# Computed volume per atom and density of crystals of space group P4/mmm

We calculated the volume per atom and density of 9 crystals of space group P4/mmm with MACE-MPA-0, using MACE 0.3.16, and collected the results in the table below. The mean atomic mass column is derived from the formula alone and is not part of the computed results.

| crystal | volume per atom (Å³) | mean atomic mass (u) | density (g/cm³) |
|---|---|---|---|
| MgIn | 23.535 | 69.6 | 4.91 |
| Ca2HfTiO6 | 12.856 | 40.3 | 5.20 |
| LiBiS2 | 21.971 | 70.0 | 5.29 |
| Rb2ScTa2O8 | 16.524 | 54.3 | 5.46 |
| PbSnS2 | 26.162 | 97.5 | 6.19 |
| Ga2Fe | 14.776 | 65.1 | 7.32 |
| LaSn2Pb | 28.692 | 145.9 | 8.44 |
| Co2Pt3Rh | 14.051 | 134.3 | 15.88 |
| InPt5P | 16.075 | 160.2 | 16.55 |

As a rule of thumb for this table, the higher the mean atomic mass, the higher the density, although the trend is not strict. One exception is MgIn compared with Rb2ScTa2O8: MgIn has the higher mean atomic mass of the two (69.6 u against 54.3 u), yet its density is lower (4.91 g/cm³ against 5.46 g/cm³).

A volume per atom of 23.535 Å³, against 16.524 Å³ for Rb2ScTa2O8, is what makes MgIn the less dense crystal, despite its heavier atoms. The density is highest for InPt5P (16.55 g/cm³) and lowest for MgIn (4.91 g/cm³).